Here we look at 9 point defects in crystals that contain arsenic. Their change in volume per atom and distance to the site's neighbours were calculated in tblite with GFN1-xTB, and the table below shows the results.

```json
[
  {"crystal": "In5As3P2", "crystal structure": "R3m", "defect": "C-doped, cell of 30 atoms", "change in volume (%)": -3.15, "mean distance to neighbours (Å)": 2.297},
  {"crystal": "InAs", "crystal structure": "wurtzite", "defect": "5.56% Si", "change in volume (%)": -1.40, "mean distance to neighbours (Å)": 2.314},
  {"crystal": "In6AsP5", "crystal structure": "C222", "defect": "Mg-doped, cell of 24 atoms", "change in volume (%)": -1.28, "mean distance to neighbours (Å)": 2.487},
  {"crystal": "Al4InAs2P3", "crystal structure": "R3m", "defect": "Se-doped, cell of 30 atoms", "change in volume (%)": 1.59, "mean distance to neighbours (Å)": 2.521},
  {"crystal": "AlGa2As3", "crystal structure": "Cm", "defect": "Zn-doped, cell of 24 atoms", "change in volume (%)": 0.17, "mean distance to neighbours (Å)": 2.532},
  {"crystal": "Al4Ga4SbAs7", "crystal structure": "Pm", "defect": "Zn-doped, cell of 32 atoms", "change in volume (%)": 0.27, "mean distance to neighbours (Å)": 2.543},
  {"crystal": "AlGa4As5", "crystal structure": "Imm2", "defect": "Ge-doped, cell of 30 atoms", "change in volume (%)": 1.22, "mean distance to neighbours (Å)": 2.577},
  {"crystal": "In5AsP4", "crystal structure": "R3m", "defect": "8.33% S", "change in volume (%)": 0.69, "mean distance to neighbours (Å)": 2.603},
  {"crystal": "GaIn4As3P2", "crystal structure": "R3m", "defect": "25% Te", "change in volume (%)": 3.42, "mean distance to neighbours (Å)": 2.864}
]
```

On the whole, the change in volume per atom rises along with the distance to the site's neighbours: where the distance to the site's neighbours is larger, the change in volume per atom is usually larger too. Not every pair follows the trend. Compare Zn-doped Al4Ga4SbAs7 and Se-doped Al4InAs2P3: the distance to the site's neighbours is 2.543 Å for Zn-doped Al4Ga4SbAs7 and 2.521 Å for Se-doped Al4InAs2P3, while the change in volume per atom is 0.27 % and 1.59 %, so here the change in volume per atom is smaller for the crystal whose distance to the site's neighbours is larger. For the 4 crystals in the table that contain gallium, the distance to the site's neighbours averages 2.629 Å. The other crystals have a mean distance to the site's neighbours of 2.444 Å. Of all the crystals here, GaIn4As3P2 with 25% Te has the largest distance to the site's neighbours (2.864 Å), while C-doped In5As3P2 has the smallest (2.297 Å).